# A table of lattice parameter c and density of states near the Fermi level for crystals of space group P4_2/mnm

This table lists the lattice parameter c and density of states near the Fermi level of 12 crystals of space group P4_2/mnm. The values were calculated with PBEsol in GPAW.

| crystal | c (Å) | DOS within 0.2 eV of the Fermi level (states/eV per atom) |
|---|---|---|
| Ir | 2.685 | 1.071 |
| PdF2 | 3.460 | 0.767 |
| Au2C | 3.678 | 0.745 |
| WSe2 | 3.312 | 0.615 |
| WS2 | 3.172 | 0.528 |
| VO2 | 2.816 | 0.501 |
| NbO2 | 2.883 | 0.498 |
| CuF2 | 3.111 | 0.424 |
| BiO2 | 3.524 | 0.375 |
| AsO2 | 3.071 | 0.323 |
| SbO2 | 3.340 | 0.323 |
| Zn2C | 3.275 | 0.100 |

Of all crystals in the table, Ir has the highest density of states near the Fermi level, at 1.071 states/eV per atom. Zn2C has the lowest density of states near the Fermi level, at 0.100 states/eV per atom. I could not find a clear trend between the density of states near the Fermi level and the lattice parameter c in this table.